Table of density, formation energy and volume per atom for crystals of four elements

Below are the density, formation energy and volume per atom of 10 crystals of four elements. All values were calculated with PBEsol using VASP 6.6.1.

| crystal | structure | density (g/cm³) | formation energy (eV/atom) | volume per atom (Å³) |
|---|---|---|---|---|
| Ru2MoCN2 | P3m1 | 9.4 | 0.30 | 9.97 |
| Ta2NbV3N6 | P-6 | 9.3 | -1.28 | 10.33 |
| Co3NiSiGe | Pm | 8.6 | -0.40 | 10.77 |
| Mg2ZrTiO6 | Fm-3m | 3.9 | -2.60 | 12.20 |
| CoPtSiGe | Pmn2_1 | 10.6 | -0.54 | 13.83 |
| ZrVRuSi2 | I-4m2 | 6.6 | -0.64 | 15.12 |
| Si5Ge2Sn2C | Cm | 4.3 | 0.18 | 20.52 |
| Zn3CdSeS3 | Pm | 4.7 | -0.72 | 21.33 |
| In2Au2Te3S | C2 | 7.3 | -0.19 | 29.54 |
| Al2GaInSb4 | Amm2 | 5.0 | -0.09 | 30.40 |

With 0.30 eV/atom, Ru2MoCN2 has the highest formation energy listed, while Mg2ZrTiO6 has the lowest at -2.60 eV/atom. In these data, formation energy and density do not appear to be related in any clear way.